Below are the density of states near the Fermi level and distance to the site's neighbours of 16 lead-doped crystals. The values come from r2SCAN calculations done in the unnamed code, not from measurement.

```
crystal,crystal structure,defect,DOS within 0.4 eV of the Fermi level (states/eV per atom),mean distance to neighbours (Å)
HfTi2CN2,Imm2,"Pb-doped, cell of 30 atoms",0.34,2.36
TaNb2C3,Immm,"Pb-doped, +2% biaxial strain in the (001) plane, cell of 30 atoms",0.30,2.35
Sc6In2O,Fm-3m,"Pb-doped, cell of 36 atoms",1.05,3.19
In2Pt,antifluorite,"Pb-doped, cell of 24 atoms",0.41,2.82
Ga4In2Sb5As,Pm,"Pb-doped, cell of 24 atoms",0.13,2.89
AlCu,WC type,"Pb-doped, cell of 36 atoms",0.31,2.86
BaMg2Ge2,I4/mmm,"Pb-doped, cell of 25 atoms",0.35,2.96
Li2Mg,Cmcm,"Pb-doped, cell of 36 atoms",0.42,3.13
TiAl,P4/mmm,"Pb-doped, cell of 32 atoms",0.78,2.93
Ta2GaC,P6_3/mmc,"Pb-doped, cell of 32 atoms",0.36,3.01
TiS,NiAs type,"Pb-doped, cell of 36 atoms",0.67,2.74
MnCo2Sn,Heusler,"Pb-doped, cell of 32 atoms",0.57,2.62
CoSn2,I4/mcm,"Pb-doped, cell of 24 atoms",0.50,3.17
TaAl3,I4/mmm,"Pb-doped, cell of 36 atoms",0.19,2.90
Tl,hcp,"Pb-doped, −1% biaxial strain in the (0001) plane, cell of 36 atoms",0.42,3.50
InRh,CsCl type,"Pb-doped, cell of 32 atoms",0.52,2.78
```

Of all entries, Pb-doped Sc6In2O has the highest density of states near the Fermi level (1.05 states/eV per atom), while Pb-doped Ga4In2Sb5As has the lowest (0.13 states/eV per atom). For these crystals, knowing the density of states near the Fermi level tells you little about the distance to the site's neighbours. Splitting the table helps here: 3 crystals contain tantalum, with a mean density of states near the Fermi level of 0.28 states/eV per atom, while the other crystals average 0.50 states/eV per atom.